### Calculated effective electron mass and minimum direct gap of crystals that contain chlorine

In this exercise we work with 8 crystals that contain chlorine, whose effective electron mass and minimum direct gap were computed at the rSCAN level in Quantum ESPRESSO. These values were computed on structures relaxed beforehand with PBEsol. The mean atomic mass is not a calculated result: it follows directly from the formula.

| crystal | structure | electron mass (mₑ) | mean atomic mass (u) | minimum direct gap (eV) |
|---|---|---|---|---|
| CaBrCl | P2/m | 0.65 | 52 | 5.4 |
| Cs2KLiCl4 | P4mm | 0.55 | 57 | 4.6 |
| Cs3BrCl2 | P-6m2 | 0.41 | 92 | 5.0 |
| Cs2LiAgCl4 | P4mm | 0.40 | 65 | 4.0 |
| CsRbCl2 | P4/mmm | 0.39 | 72 | 5.7 |
| Cs2AgAuCl6 | I4/mmm | 0.32 | 78 | 0.7 |
| AgCl | rock salt | 0.28 | 72 | 3.7 |
| SrCaPCl | P4/mmm | 0.21 | 49 | 0.3 |

Next, set effective electron mass against minimum direct gap. On the whole, the crystals with a larger effective electron mass are those with a larger minimum direct gap. Against the tendency, Cs2KLiCl4 combines a larger effective electron mass than CsRbCl2 (0.55 mₑ against 0.39 mₑ) with a minimum direct gap that is smaller (4.6 eV against 5.7 eV). At the top of the range stands CaBrCl, with an effective electron mass of 0.65 mₑ. At the bottom stands SrCaPCl, with 0.21 mₑ.